### Table of band gaps for crystals of two elements

Using VASP with mBJ, the band gaps were calculated for 11 crystals of two elements. The table shows the results. Before these calculations, the structures had been relaxed with another method, PBE+D3(BJ). The mean atomic mass is not a result of the calculations. It follows directly from the formula.

```
crystal    structure  mean atomic mass (u)  band gap (eV)
ZrSe2      CdI2 type                 83.06           0.42
Bi2Te3          R-3m                160.15           0.53
Sb2S3           R-3m                 67.94           0.66
SnSe2      CdI2 type                 92.22           0.91
HfS2       CdI2 type                 80.87           1.61
CuI              R3m                 95.22           2.36
ZnS      zinc blende                 48.72           3.76
BaI2           P-62m                130.38           3.83
BaI2            Pnma                130.38           4.12
MgI2            R-3m                 92.70           4.24
AlCl3           C2/m                 33.33           6.44
```

Of all the crystals listed, AlCl3 has the largest band gap (6.44 eV) and ZrSe2 the smallest (0.42 eV). In this table, no clear link between the mean atomic mass and the band gap can be seen.